Computed band gap and formation energy for crystals that contain sodium

Using VASP 6.6.1 at the PBEsol level, the band gap and formation energy were worked out for 21 crystals that contain sodium, as the table shows. No calculation was needed for the mean atomic mass, which followed from each formula. These results did not reveal which crystals could be made in practice. Some of them existed only on paper.

| crystal | structure | band gap (eV) | formation energy (eV/atom) | mean atomic mass (u) |
|---|---|---|---|---|
| BaNaCeBiO6 | F-43m | 2.078 | −2.24 | 61 |
| Na6WSnO8 | P2 | 2.617 | −1.91 | 36 |
| NaLaTa2O6 | Fm-3m | 0.000 | −2.85 | 62 |
| RbNaBeF4 | P6_3 | 6.272 | −3.02 | 28 |
| KNaZrN2 | P-4m2 | 1.465 | −0.48 | 36 |
| NaLiV2O6 | C2/c | 3.107 | −2.39 | 23 |
| NaLi5ZnGa2 | Cm | 0.000 | −0.12 | 29 |
| NaLiAl2O4 | C2/m | 5.509 | −2.71 | 18 |
| Na4MgCu | I422 | 0.000 | 0.18 | 30 |
| NaLiIn4Ag2S8 | C2 | 1.109 | −0.66 | 60 |
| NaAlGe | half-Heusler | 0.242 | −0.03 | 41 |
| Na4Mn4As3P | Pmm2 | 0.000 | −0.33 | 47 |
| NaAgB2C2 | P-3m1 | 0.000 | 0.19 | 29 |
| Na6SiSe | P-6m2 | 0.000 | −0.28 | 31 |
| Na2Cd3Se2S2 | Cmm2 | 1.028 | −0.69 | 67 |
| K5NaAu2O2 | I4/mmm | 0.641 | −0.71 | 64 |
| NaNbS3 | Amm2 | 0.000 | −0.87 | 42 |
| K3NaIn4Te8 | P422 | 0.789 | −0.64 | 101 |
| NaCu3O2 | R-3m | 1.283 | −0.64 | 41 |
| Na2TaNbO6 | Amm2 | 3.722 | −2.48 | 42 |
| NaBS2 | P2_1/c | 2.022 | −0.71 | 24 |

Crystals with a larger band gap mostly had a lower formation energy. A counterexample came from KNaZrN2 and NaLaTa2O6: with 1.465 eV the band gap of KNaZrN2 was larger than the 0.000 eV of NaLaTa2O6, but its formation energy of −0.48 eV/atom was higher than −2.85 eV/atom.